## Gap between filled and empty levels and maximum atomic spin moment computed for point defects in crystals that contain sulfur

Listed below are the gap between filled and empty levels and maximum atomic spin moment of 6 point defects in crystals that contain sulfur, as calculated using PBEsol and the GPAW with local orbitals code. The structures entering these calculations had been optimized with r2SCAN.

\begin{tabular}{lrrrr}
\hline
crystal & crystal structure & defect & gap between filled and empty levels (eV) & max. spin moment of an atom (μB) \\
\hline
InS & – & 5.56\% P, sheet & 0.263 & 0.19 \\
CuCSN & R3m & 12.5\% Co & 0.000 & 1.61 \\
Zn2BeCd3S6 & P3m1 & Bi-doped, cell of 36 atoms & 0.000 & 0.17 \\
Sb2S3 & – & Sb vacancy (3-fold site), sheet, cell of 29 atoms & 0.202 & 0.15 \\
Ga4Se3S & – & Se-on-Ga antisite (site 4 of 4), sheet, cell of 32 atoms & 0.222 & 0.14 \\
W2Mo2Se3S5 & – & 11.1\% I, sheet & 0.281 & 0.54 \\
\hline
\end{tabular}

The maximum atomic spin moment and the gap between filled and empty levels appear to be unrelated in this table.